The table summarizes SevenNet-0 results from SevenNet 0.13.0 for the distance to the site's neighbours and change in volume per atom of 9 point defects in crystals that contain silicon.

| crystal | crystal structure | defect | mean distance to neighbours (Å) | change in volume (%) |
|---|---|---|---|---|
| Si2GeN4 | R3m | In-doped, cell of 28 atoms | 2.15 | 5.703 |
| Si3C2 | R-3m | N-doped, cell of 40 atoms | 1.88 | −0.702 |
| SiGeSn2 | R3m | 25% In | 2.71 | 4.037 |
| LaRu2Si2 | I4/mmm | As-doped, cell of 25 atoms | 2.54 | 0.593 |
| SiGe2C | P3m1 | Sb-doped, cell of 36 atoms | 2.28 | 1.921 |
| Ru4SiGe3 | R3 | Co-doped, cell of 32 atoms | 2.75 | −1.195 |
| Si13Ge | R3m | 2.56% Ga | 2.42 | 0.449 |
| BaPtSi3 | I4mm | Fe-doped, cell of 25 atoms | 2.33 | −1.452 |
| SiGe5N8 | Pm | 10% Sb | 2.00 | 2.702 |

Among these crystals, Co-doped Ru4SiGe3 has the largest distance to the site's neighbours at 2.75 Å, while N-doped Si3C2 has the smallest at 1.88 Å. Knowing the distance to the site's neighbours of a crystal here tells us little about its change in volume per atom.